We run tblite with GFN1-xTB on 6 crystals that contain gold and report their calculated maximum zone-centre phonon frequency without LO shift, volume per atom and density in the table. We derive the mean atomic mass from the formula, not from the calculations.

```
crystal    structure  max. phonon at Γ, no LO shift (cm⁻¹)  volume per atom (Å³)  density (g/cm³)  mean atomic mass (u)
Ag5AuCl6          R3                                 229.9                  27.7            4.737                 79.08
Ag3AuCl4       P-43m                                 230.6                  27.7            4.956                 82.80
Cu3AuCl4      I4/mmm                                 253.2                  18.2            6.051                 66.18
Cu5AuCl6          R3                                 254.5                  21.9            4.601                 60.62
Al2InAuP4       Pmm2                                 410.4                  22.6            4.501                 61.21
AuB3As3           Pm                                1051.4                  18.5            5.836                 64.88
```

The table places AuB3As3 at the top in maximum zone-centre phonon frequency without LO shift, with 1051.4 cm⁻¹, and Ag5AuCl6 at the bottom, with 229.9 cm⁻¹. A higher maximum zone-centre phonon frequency without LO shift tends to go with a lower mean atomic mass in this set. One exception involves AuB3As3 and Cu5AuCl6. The maximum zone-centre phonon frequency without LO shift of AuB3As3 is higher (1051.4 cm⁻¹ against 254.5 cm⁻¹), but its mean atomic mass is higher (64.88 u against 60.62 u).